## Table of mean nearest-neighbour distance and minimum direct gap for films that contain aluminium

For 13 films that contain aluminium, the mean nearest-neighbour distance and minimum direct gap were computed with r2SCAN+D3(BJ), using the unnamed code. The results are given in the table.

| crystal | crystal structure | film | mean nearest-neighbour distance (Å) | minimum direct gap (eV) |
|---|---|---|---|---|
| Al2O3(10-11) | R-3c | 7.9 Å | 1.7644 | 4.7 |
| ScAlO3(11-20) | R3c | 10.2 Å | 1.8904 | 4.5 |
| Y2ScAlO6(11-20) | P-6m2 | 3.5 Å | 1.9458 | 4.2 |
| NbAlO4(010) | Pbcn | 16.9 Å | 1.8443 | 3.2 |
| GaAlN2(100) | P-4m2 | 14.1 Å | 1.8798 | 2.8 |
| AlCuO2(10-10) | P6_3/mmc | 4.9 Å | 1.8304 | 2.7 |
| ZnAlInO4(11-20) | R3m | 8.2 Å | 1.8996 | 2.3 |
| AlGa4P5(100) | Imm2 | 3.9 Å | 2.2774 | 2.2 |
| ScAl2InN4(11-20) | P3m1 | 8.3 Å | 1.9279 | 1.7 |
| Al2GaAsP2(010) | Imm2 | 9.8 Å | 2.3544 | 1.5 |
| AlGaInAs3(010) | Imm2 | 10.4 Å | 2.4716 | 1.4 |
| Al2SbP(11-20) | R3m | 10.3 Å | 2.4177 | 1.2 |
| Al2InAsN2(11-20) | P3m1 | 7.0 Å | 1.9786 | 0.4 |

The minimum direct gap and the mean nearest-neighbour distance tend to move in opposite directions here: a larger minimum direct gap usually comes with a smaller mean nearest-neighbour distance. The trend does not hold for ScAlO3(11-20) and AlCuO2(10-10). The minimum direct gap is 4.5 eV for ScAlO3(11-20) and 2.7 eV for AlCuO2(10-10), while the mean nearest-neighbour distance is 1.8904 Å and 1.8304 Å respectively, so the mean nearest-neighbour distance of ScAlO3(11-20) is larger. The mean nearest-neighbour distance ranges from 1.7644 Å for Al2O3(10-11) to 2.4716 Å for AlGaInAs3(010).